## Calculated effective electron mass and effective hole mass for a set of crystals that contain phosphorus

The table lists the effective electron mass and effective hole mass of 10 crystals that contain phosphorus, calculated at the PBEsol level with VASP 6.6.1.

```
crystal	electron mass (mₑ)	hole mass (mₑ)
Li3P (Fm-3m)	0.447	0.41
In2PBr (Pmn2_1)	0.355	0.39
Mg3AsP (P-42m)	0.302	0.60
Al4As3P (P-4m2)	0.302	0.28
Ca6SbPN2 (P4/mmm)	0.199	0.18
Al2GaInP4 (P3m1)	0.162	0.32
Al5Ga3In4As6P6 (P1)	0.131	0.22
AlInAsP (I2_12_12_1)	0.102	0.29
Ga7As6P (R3m)	0.037	0.09
Ga2InAs2P (Imm2)	0.032	0.09
```

- Crystals that contain gallium, 4 in number, show a mean effective hole mass of 0.18 mₑ, whereas the others show a mean of 0.36 mₑ.
- Crystals with a larger effective electron mass tend to have a larger effective hole mass.
- This tendency is not without exceptions. Although Ca6SbPN2 has the larger effective electron mass (0.199 mₑ against 0.102 mₑ for AlInAsP), its effective hole mass of 0.18 mₑ is smaller than that of AlInAsP, 0.29 mₑ.